## Calculated band gaps of crystals of space group R3m that contain sulfur

This table holds calculated band gaps for 10 crystals of space group R3m that contain sulfur. The calculations were done in CP2K 2026.2 at the PBE level. The calculations used structures that had first been relaxed with PBEsol. The mean atomic mass in the table is not a result of the calculations. It follows directly from the formula.

```
crystal     band gap (eV)  mean atomic mass (u)
CdZnS2               1.37                 60.48
Cd5SeS4              0.79                 76.93
CoPdSO               0.00                 53.35
Zn5SeS4              1.63                 53.41
SrPbS3               0.00                 78.20
ZnHgSeS              0.27                 94.25
Hg5SeS4              0.00                121.02
CuGeTeS              0.00                 73.96
Sn4Se7S              0.25                 88.31
Pb5Te2Se2S           0.27                148.12
```

For this set of crystals, the mean atomic mass and the band gap appear to vary independently of each other.